Here we collect energy above the bulk, layer spacing and work function of 7 sheets that contain tellurium, each value calculated with PBE+D3(BJ) using VASP.

\begin{tabular}{lrrrr}
\hline
crystal & form & energy above the bulk (J/m²) & layer spacing (Å) & work function (eV) \\
\hline
HfTeS & 4 layers & 0.4 & 6.2557 & 5.26 \\
ZrHfTeSe3 & 2 layers & 0.5 & 6.2689 & 5.04 \\
TaTe2 & 5 layers & 0.7 & 6.6208 & 5.01 \\
ZrTe2 & 3 layers & 0.6 & 6.5835 & 4.89 \\
LaYTe6 & 2 layers & 0.4 & 12.8438 & 4.85 \\
NiTe & 2 layers & 0.9 & 6.4889 & 4.51 \\
CuTe & 3 layers & 0.6 & 6.8049 & 4.34 \\
\hline
\end{tabular}

We see a general tendency for a larger work function to go with a smaller layer spacing. TaTe2 and NiTe do not fit the tendency. With the larger work function (5.01 eV against 4.51 eV), TaTe2 still has the larger layer spacing (6.6208 Å against 6.4889 Å). The layer spacing is largest for LaYTe6 (12.8438 Å) and smallest for HfTeS (6.2557 Å).